**Results for crystals that contain cadmium: mean nearest-neighbour distances**

The table lists the mean nearest-neighbour distances of 9 crystals that contain cadmium, calculated with PET-OMat-S+D3(BJ) in UPET 0.3.1. The mean atomic mass is given for reference. It comes from the formula, not from the calculations.

```json
[
  {"crystal": "Al6Cd4SO12", "structure": "I-43m", "mean atomic mass (u)": 36, "mean nearest-neighbour distance (Å)": 1.877},
  {"crystal": "MgCdSi2P4", "structure": "I-4", "mean atomic mass (u)": 40, "mean nearest-neighbour distance (Å)": 2.316},
  {"crystal": "MnCdTeSe", "structure": "R3m", "mean atomic mass (u)": 93, "mean nearest-neighbour distance (Å)": 2.627},
  {"crystal": "ZnCd3Te2SeS", "structure": "Pm", "mean atomic mass (u)": 96, "mean nearest-neighbour distance (Å)": 2.594},
  {"crystal": "MgCdTe2", "structure": "Pmn2_1", "mean atomic mass (u)": 98, "mean nearest-neighbour distance (Å)": 2.788},
  {"crystal": "CdHg3S4", "structure": "P3m1", "mean atomic mass (u)": 105, "mean nearest-neighbour distance (Å)": 2.555},
  {"crystal": "Cd4HgTeSe4", "structure": "Cm", "mean atomic mass (u)": 109, "mean nearest-neighbour distance (Å)": 2.667},
  {"crystal": "Cd8Te7Se", "structure": "Pmm2", "mean atomic mass (u)": 117, "mean nearest-neighbour distance (Å)": 2.780},
  {"crystal": "CdHgTeSe", "structure": "Pmm2", "mean atomic mass (u)": 130, "mean nearest-neighbour distance (Å)": 2.716}
]
```

- MgCdTe2 has the largest mean nearest-neighbour distance in the table, 2.788 Å, and Al6Cd4SO12 the smallest, 1.877 Å.
- As a rule, the mean nearest-neighbour distance is larger for the crystals whose mean atomic mass is higher.
- The tendency does not hold for CdHg3S4 and MnCdTeSe. Although CdHg3S4 has the higher mean atomic mass, 105 u against 93 u, its mean nearest-neighbour distance of 2.555 Å is smaller than the 2.627 Å of MnCdTeSe.

Whether all listed crystals can be made is not established by these calculations. Some are known only on paper.